## Crystals of space group R3: mean nearest-neighbour distance, elastic constant C44, elastic constant C11 and formation energy

All values below are calculated results, not measurements: mean nearest-neighbour distance, elastic constant C44, elastic constant C11 and formation energy of 12 crystals of space group R3, obtained with MACE-MPA-0 using MACE.

| crystal | mean nearest-neighbour distance (Å) | C44 (GPa) | C11 (GPa) | formation energy (eV/atom) |
|---|---|---|---|---|
| Ti2ZnCuO6 | 1.9084 | 24.3 | 232.8 | -2.302 |
| LiTa2AgSe6 | 2.5290 | 0.2 | 57.0 | -0.548 |
| NaSn2BiO6 | 2.1335 | 58.5 | 206.3 | -1.692 |
| Lu4ScAl2GaO12 | 2.0144 | 79.1 | 313.6 | -3.327 |
| LuScAl2O6 | 1.9492 | 95.5 | 327.6 | -3.395 |
| LiAuIr2O6 | 2.0089 | 60.9 | 248.9 | -0.753 |
| WMoN2 | 2.1705 | 215.0 | 713.0 | -0.304 |
| YAlGaInO6 | 1.9860 | 71.1 | 306.6 | -2.591 |
| ScInO3 | 2.1110 | 49.1 | 269.2 | -2.621 |
| Ti2GaCuS6 | 2.3534 | 4.0 | 122.5 | -0.872 |
| InCuGe2O6 | 1.9472 | 37.0 | 285.5 | -1.517 |
| TiAlRuBiO6 | 1.9753 | 42.8 | 241.8 | -2.047 |

Elastic constant C44 tends to follow elastic constant C11: the entries with a higher elastic constant C11 mostly show a higher elastic constant C44. InCuGe2O6 goes against this: its elastic constant C11 is higher than that of NaSn2BiO6 (285.5 GPa against 206.3 GPa), yet its elastic constant C44 is lower (37.0 GPa against 58.5 GPa).